### Band gaps across crystals that contain germanium

This page collects 8 crystals that contain germanium together with their band gaps, which we calculated with r2SCAN+rVV10 using the unnamed code. The mean atomic mass is included for reference and is fixed by the formula, not by any calculation.

```
crystal  structure  band gap (eV)  mean atomic mass (u)
FeGe2       I4/mcm           0.00                  67.0
GeS2         I-42d           2.82                  45.6
MgGeN2      Pna2_1           3.34                  31.2
Ga2GeO4      P-42m           1.71                  39.4
Fe3Ge        Pm-3m           0.00                  60.0
GeO2        rutile           2.57                  34.9
FeGe        P6/mmm           0.00                  64.2
V5Ge3       I4/mcm           0.00                  59.1
```

The 3 crystals that contain iron have a mean band gap of 0.00 eV, while the others average 2.09 eV. Sorting the table by band gap shows the mean atomic mass mostly falling, so crystals with a larger band gap usually have a lower mean atomic mass. GeS2 and Ga2GeO4 break the pattern: GeS2 has the larger band gap of the two (2.82 eV versus 1.71 eV), and still its mean atomic mass (45.6 u) is higher than that of Ga2GeO4 (39.4 u).